# Density and volume per atom calculated for crystals that contain strontium

The values in the table were obtained from rigid-ion Morse calculations in LAMMPS and cover the density and volume per atom of 8 crystals that contain strontium. The mean atomic mass was taken from the chemical formula and was not calculated.

| crystal | density (g/cm³) | mean atomic mass (u) | volume per atom (Å³) |
|---|---|---|---|
| SrCaTi2O6 (R3) | 4.080 | 31.9 | 13.0 |
| SrCaTi2O6 (Cmcm) | 4.538 | 31.9 | 11.7 |
| Sr3MgO4 (Pm-3m) | 4.662 | 43.9 | 15.6 |
| Sr2ZrTiO6 (P4/m) | 5.180 | 41.0 | 13.2 |
| BaSr2O3 (Cmcm) | 5.430 | 60.1 | 18.4 |
| Sr2TiSnO6 (R-3m) | 5.702 | 43.8 | 12.7 |
| Sr3ZrSn2O9 (P4/mmm) | 5.900 | 49.0 | 13.8 |
| BaSrTiSnO6 (P4/mmm) | 6.174 | 48.8 | 13.1 |

A higher density tended to go with a higher mean atomic mass in this set. The tendency did not hold for BaSrTiSnO6 and BaSr2O3. Although the density of BaSrTiSnO6 was higher (6.174 g/cm³, compared with 5.430 g/cm³), its mean atomic mass came out lower (48.8 u, compared with 60.1 u). The volume per atom explained the result: 18.4 Å³ for BaSr2O3 against 13.1 Å³ for BaSrTiSnO6. This difference more than made up for the heavier atoms of BaSr2O3, so BaSr2O3 was the less dense crystal. Of the crystals in the table, BaSrTiSnO6 had the highest density, at 6.174 g/cm³, and SrCaTi2O6 (R3) the lowest density, at 4.080 g/cm³. Splitting the table gave a mean density of 5.925 g/cm³ for the 3 crystals that contain tin and of 4.778 g/cm³ for the rest.